## Minimum direct gaps of crystals that contain barium

We ran WC in PySCF on 11 crystals that contain barium. What came out is the minimum direct gaps you see in the table. We didn't relax the structures in this step. They'd been relaxed with PBEsol before. One column doesn't come from the calculations: the mean atomic mass. You get that from the formula.

```
crystal,structure,minimum direct gap (eV),mean atomic mass (u)
BaSe3,P-42_1m,0.93,94
BaSrTi2O6,Amm2,2.27,42
BaTe3,P-42_1m,0.78,130
Ba2CdAs2,Cmc2_1,0.41,107
BaTeO3,P2_1/m,2.59,63
BaSO3,P2_1/m,4.25,43
BaSe,rock salt,2.12,108
BaZrO3,cubic perovskite,3.32,55
BaO2,I4/mmm,2.00,56
BaSeO3,P2_1/m,3.66,53
BaCaLi2As2,P-3m1,0.85,57
```

Which crystal has the largest minimum direct gap? That's BaSO3, at 4.25 eV. The smallest belongs to Ba2CdAs2, at 0.41 eV. The mean atomic mass and the minimum direct gap mostly pull in opposite directions. The crystals with the higher mean atomic mass tend to have the smaller minimum direct gap. The trend isn't perfect. Compare BaSe with BaCaLi2As2. Mean atomic mass: 108 u and 57 u. Minimum direct gap: 2.12 eV and 0.85 eV. So BaSe has the higher mean atomic mass, but its minimum direct gap is larger. Follow one element down its group: BaSO3 4.25 eV, BaSeO3 3.66 eV, BaTeO3 2.59 eV. The minimum direct gap decreases at every step. Ba2CdAs2 and BaSe have nearly equal mean atomic masses, 107 u and 108 u. Their minimum direct gaps differ clearly, 0.41 eV and 2.12 eV. Average the minimum direct gap over the 6 crystals that contain oxygen. You get 3.02 eV. Over the rest, 1.02 eV.